The table below gives the lattice parameters a of 6 crystals of space group I4/mmm that contain nitrogen, calculated with optB88-vdW in VASP. The column of mean atomic mass follows directly from each formula rather than from the calculations.

```
crystal,a (Å),mean atomic mass (u)
HfTi2N3,3.0861,53
ZrTi2N3,3.1064,38
HfNb2N3,3.1643,68
Zr2HfN3,3.2348,67
Ca2ZnN2,3.5645,35
Sr2ZnN2,3.8529,54
```

The lattice parameter a ranges from 3.0861 Å for HfTi2N3 to 3.8529 Å for Sr2ZnN2. Within this set of crystals, the mean atomic mass cannot be read off from the lattice parameter a.